### Table of density and mean nearest-neighbour distance for crystals that contain gallium

This entry gives density and mean nearest-neighbour distance for 19 crystals that contain gallium. The values come from PBEsol calculations in VASP 6.6.1. Unlike the other columns, the mean atomic mass is derived from the formula.

| crystal | structure | density (g/cm³) | mean nearest-neighbour distance (Å) | mean atomic mass (u) |
|---|---|---|---|---|
| HfGaPd2 | Heusler | 12.0 | 2.743 | 115 |
| Ga2Pt | P4/mmm | 10.5 | 2.586 | 112 |
| HfGa2 | P6/mmm | 10.4 | 2.546 | 106 |
| Ga3In3As2N4 | P3m1 | 6.2 | 2.154 | 63 |
| Ga3AsN2 | P6_3mc | 5.9 | 2.030 | 52 |
| GaB3Sb2As2 | P3m1 | 5.7 | 2.178 | 62 |
| Ga6InSb5N2 | R3m | 5.7 | 2.382 | 84 |
| GaIn4Sb3As2 | Imm2 | 5.7 | 2.630 | 104 |
| GaIn2As3 | Cm | 5.5 | 2.532 | 87 |
| GaBN2 | P-4m2 | 5.4 | 1.703 | 27 |
| Ga2In4As5P | Cm | 5.4 | 2.525 | 84 |
| Al2GaIn2Sb5 | R3m | 5.1 | 2.692 | 96 |
| Al2GaInSbAs5 | Cm | 4.9 | 2.497 | 73 |
| Al3Ga2AsN4 | Imm2 | 4.6 | 1.980 | 35 |
| GaAlN2 | Cmmm | 4.5 | 1.892 | 31 |
| GaAlAs2 | Pmn2_1 | 4.5 | 2.453 | 62 |
| ScAlGa2O6 | P4/mmm | 4.5 | 1.991 | 31 |
| RbGaO2 | Fd-3m | 4.3 | 2.221 | 47 |
| Al5Ga3C2O8 | P1 | 3.5 | 1.823 | 28 |

The density follows the mean atomic mass in most cases. A higher mean atomic mass tends to mean a higher density. Al2GaIn2Sb5 goes against this: its mean atomic mass is higher than that of Ga3AsN2 (96 u against 52 u), yet its density is lower (5.1 g/cm³ against 5.9 g/cm³). Why is Al2GaIn2Sb5 less dense than Ga3AsN2 with heavier atoms? Its atoms take up more room, 31.3 Å³ per atom against 14.6 Å³. The mean atomic mass is almost equal for HfGa2 (106 u) and GaIn4Sb3As2 (104 u). The density is not: 10.4 g/cm³ against 5.7 g/cm³.